For 14 crystals of space group P-3m1, the formation energy, density and volume per atom listed here come from calculations with LDA, carried out in SIESTA. The mean atomic mass listed in the table is not a result of the calculations. It follows directly from the chemical formula.

```
crystal,formation energy (eV/atom),density (g/cm³),mean atomic mass (u),volume per atom (Å³)
ScAlN2,-2.16,4.4,25,9.52
MgCd2F6,-2.92,5.8,40,11.62
VMoN2,-1.42,8.1,44,9.01
P3Se2S,0.16,4.4,47,17.80
NbMo2N3,-1.25,9.1,54,9.95
Li2Ag4O3,-0.70,7.7,55,11.89
Ti3Al2W3C4,-0.58,9.3,66,11.91
HfMo2N3,-1.35,11.2,69,10.21
SrCu2As2,-0.38,6.1,73,19.69
Ti3TaSe8,-1.12,6.6,80,20.09
LiInI4,-1.06,5.6,105,30.95
Ti3TaTe8,-0.64,7.5,112,24.85
Nb2W,-0.05,12.4,123,16.49
PdReTe4,0.11,9.1,134,24.32
```

Of all the crystals listed, LiInI4 has the largest volume per atom, namely 30.95 Å³, and VMoN2 the smallest, namely 9.01 Å³. Broadly speaking, a larger volume per atom goes hand in hand with a higher mean atomic mass in this table. Not every crystal follows suit. Although P3Se2S exceeds HfMo2N3 in volume per atom, with 17.80 Å³ against 10.21 Å³, its mean atomic mass of 47 u is lower than that of HfMo2N3, which is 69 u. A mean volume per atom of 9.67 Å³ for the 4 crystals that contain nitrogen stands against 18.96 Å³ for all the others.